## Screening crystals of space group P-6m2 by elastic constant C13 and volume per atom

For each of 10 crystals of space group P-6m2, we calculated the elastic constant C13 and volume per atom with PET-MAD-S 1.6, using UPET.

| crystal | C13 (GPa) | volume per atom (Å³) |
|---|---|---|
| Ca2Cu2AsP | 32 | 19.1 |
| Ti4ZnGeC2 | 86 | 13.4 |
| HfNb5N6 | 84 | 10.8 |
| HfMo2N3 | 214 | 10.6 |
| Y2InAs3 | 37 | 24.7 |
| Sc2AgGeN4 | 100 | 12.9 |
| Y2MgGeS6 | 47 | 23.5 |
| Mg2MoP2F | 80 | 17.1 |
| TiAlWC | 98 | 13.4 |
| La2TiMoN4 | 119 | 12.9 |

HfMo2N3 and Y2InAs3 mark the lower and upper limits of the volume per atom, with 10.6 Å³ and 24.7 Å³ respectively. Where the volume per atom is larger, the elastic constant C13 is usually lower. The trend has exceptions. TiAlWC has a larger volume per atom than HfNb5N6 (13.4 Å³ against 10.8 Å³), yet its elastic constant C13, 98 GPa, is higher than that of HfNb5N6, 84 GPa. Averaged over the 4 crystals that contain nitrogen, the volume per atom is 11.8 Å³. For the remaining crystals the mean is 18.5 Å³. With almost equal volume per atom, 10.8 Å³ for HfNb5N6 and 10.6 Å³ for HfMo2N3, the two crystals still differ clearly in elastic constant C13: 84 GPa and 214 GPa.